The minimum direct gap and effective electron mass of sheets that contain sulfur

For 8 sheets that contain sulfur we compute the minimum direct gap and effective electron mass with LDA, using GPAW with local orbitals, and collect the results in the table below. Before these calculations, we relax the crystal structures with r2SCAN+D3(BJ).

| crystal | form | minimum direct gap (eV) | electron mass (mₑ) |
|---|---|---|---|
| Hf2SnS6 | 2 layers | 1.339 | 0.442 |
| WMoTe2S2 | single layer | 1.305 | 0.470 |
| MoS2 | 2 layers | 1.630 | 0.443 |
| Hf2Se3S | 2 layers | 0.487 | 0.329 |
| W2TeSe2S | single layer | 1.456 | 0.449 |
| SnSeS | 3 layers | 1.015 | 0.340 |
| Mo2SeS3 | single layer | 1.625 | 0.470 |
| Sn2SeS3 | single layer | 1.132 | 0.346 |

A mean effective electron mass of 0.461 mₑ characterizes the 3 crystals that contain molybdenum, compared with 0.381 mₑ for the others. As a rule, though not without exception, the crystals with the larger effective electron mass also show the larger minimum direct gap. One exception concerns WMoTe2S2 and MoS2: WMoTe2S2 has the larger effective electron mass, 0.470 mₑ compared with 0.443 mₑ, but its minimum direct gap, 1.305 eV, is smaller than the 1.630 eV of MoS2.